Bulk modulus, shear modulus and band gap for a set of crystals that contain oxygen

The table below holds the bulk modulus, shear modulus and band gap for 15 crystals that contain oxygen. All values are computed with PBE+D3(BJ) in the unnamed plane-wave code.

```
crystal    structure  bulk modulus (GPa)  shear modulus (GPa)  band gap (eV)
Sr2ZrHfO6     P4/mmm               161.4                   96          3.558
LaY3I4O4        I4mm                34.8                   24          3.409
La3YI4O4        I4mm                32.9                   23          3.245
LaIO          P4/nmm                32.2                   23          3.174
Ta2WMoO11        R3m                50.5                   27          2.764
CdBiBrO2      P2_1/m                45.4                   17          2.583
V2O5             P-1                58.9                   26          1.926
SnPbO3          Cmcm                93.7                   47          1.865
LaBiI2O2        P4mm                33.0                   21          1.648
NiO2           Fd-3m               104.2                   60          1.172
ZnSn2O3       P2_1/m                31.4                   18          0.865
SiPbO3          Cmcm               129.9                   76          0.734
Sn3PbO4         I4mm                39.6                   21          0.261
Na2SiPbO4       Pmmm               103.2                   41          0.000
GaAgO2        P4/mmm               111.2                   24          0.000
```

Although La3YI4O4 (32.9 GPa) and LaBiI2O2 (33.0 GPa) are close in bulk modulus, their band gap differs clearly, with 3.245 eV for La3YI4O4 against 1.648 eV for LaBiI2O2. Across this table, the band gap shows no clear dependence on the bulk modulus. Some of the crystals in this data set exist only on paper, and calculations like these do not show which of them can be made.